## The band gap and formation energy of crystals of space group I4mm that contain oxygen, calculated

Listed below are 14 crystals of space group I4mm that contain oxygen with their band gap and formation energy. All values were calculated with PBE, using VASP.

| crystal | band gap (eV) | formation energy (eV/atom) |
|---|---|---|
| Sr3HfRuO7 | 0.00 | -2.615 |
| Ba3SrTa2In2O12 | 0.84 | -2.603 |
| BaSr3Ta2In2O12 | 0.87 | -2.599 |
| Sr3ZrRuO7 | 0.00 | -2.569 |
| Sr3TiRuO7 | 0.00 | -2.551 |
| Ca3VSbO7 | 0.00 | -2.386 |
| Ti2GePbO6 | 1.70 | -2.293 |
| NbWO5 | 0.00 | -2.263 |
| BaSrRhO4 | 0.00 | -1.933 |
| TaSbO5 | 1.68 | -1.906 |
| YGaPdO4 | 0.00 | -1.755 |
| Na6PbO5 | 1.08 | -1.292 |
| AlBiTeO2 | 0.00 | -1.286 |
| Cu6PbO5 | 0.00 | -0.328 |

The lowest formation energy is that of Sr3HfRuO7, -2.615 eV/atom. The highest is that of Cu6PbO5, -0.328 eV/atom. The formation energy and the band gap appear unrelated across this table.